Calculated formation energy, lattice parameter a and lattice parameter b for 6 crystals of space group Ama2 that contain selenium are given in the table. The calculations used PET-OMAD-S as implemented in UPET 0.3.1. As a caveat, the calculations do not demonstrate that all of these crystals can be produced. Some of them have so far been described only on paper.

```
crystal       formation energy (eV/atom)   a (Å)  b (Å)
Al2CdTe2Se2                        −0.53  8.2250  8.553
Li2HgSiSe4                         −0.71  8.3272  8.295
CdCu2SnSe4                         −0.28  8.1668  8.229
CdCu2SnTeSe3                       −0.28  8.3351  8.345
ZnAu2SnSe4                         −0.16  8.3985  8.346
ZnAl2Se4                           −0.78  7.8062  7.799
```

At the upper end of the lattice parameter b values is Al2CdTe2Se2 with 8.553 Å. At the lower end is ZnAl2Se4 with 7.799 Å. Crystals with a larger lattice parameter a tend to have a larger lattice parameter b as well, although the trend is not strict. One departure from the trend: CdCu2SnTeSe3 has a larger lattice parameter a than Al2CdTe2Se2 (8.3351 Å versus 8.2250 Å), while its lattice parameter b is smaller (8.345 Å versus 8.553 Å).